The following table presents the density of states near the Fermi level, density and lattice parameter a of 6 crystals with the hcp structure, as calculated with TM using VASP 6.6.1.

```
crystal,DOS within 0.2 eV of the Fermi level (states/eV per atom),density (g/cm³),a (Å)
In,0.5,7.61,3.32
Ti,1.0,4.64,2.92
Nb,1.4,8.43,2.86
Ir,1.2,22.57,2.72
Cu,0.3,9.31,2.52
Co,0.8,9.37,2.46
```

A higher density is, for the most part, accompanied by a smaller lattice parameter a. One deviation concerns In and Ti. The density is higher for In, at 7.61 g/cm³ against 4.64 g/cm³, but the lattice parameter a of In, 3.32 Å, is larger than that of Ti, 2.92 Å. The largest lattice parameter a in the table belongs to In, with 3.32 Å. The smallest lattice parameter a is that of Co, with 2.46 Å.